### Calculated distance to the site's neighbours, density of states near the Fermi level and change in volume per atom for point defects in crystals that contain titanium

I ran 6 point defects in crystals that contain titanium through ABINIT 10.8.3 at the PBEsol level. The table gives their distance to the site's neighbours, density of states near the Fermi level and change in volume per atom.

| crystal | crystal structure | defect | mean distance to neighbours (Å) | DOS within 0.4 eV of the Fermi level (states/eV per atom) | change in volume (%) |
|---|---|---|---|---|---|
| Ti | P6/mmm | 11.1% Hf | 2.8949 | 1.2 | 3.27 |
| TiVRuC | P-3m1 | 25% Ir | 2.7932 | 0.7 | 0.25 |
| TiSi | Cmmm | 25% Ge | 2.7471 | 0.6 | 2.59 |
| TiWSi2 | P-6m2 | 25% Ga | 2.8178 | 0.6 | 1.36 |
| TiAg | P4/nmm | 25% Hf | 2.9107 | 0.6 | 3.80 |
| TiN | I4/mmm | 25% C, −0.75% biaxial strain in the (001) plane | 2.0844 | 0.3 | 0.92 |

For distance to the site's neighbours, TiAg with 25% Hf is at the top with 2.9107 Å. TiN with 25% C is at the bottom with 2.0844 Å. There is a rough trend. A larger change in volume per atom mostly comes with a larger distance to the site's neighbours. TiVRuC with 25% Ir and TiSi with 25% Ge are a counterexample. With 2.59 % against 0.25 %, TiSi with 25% Ge has the larger change in volume per atom. But its distance to the site's neighbours is smaller: 2.7471 Å, against 2.7932 Å for TiVRuC with 25% Ir.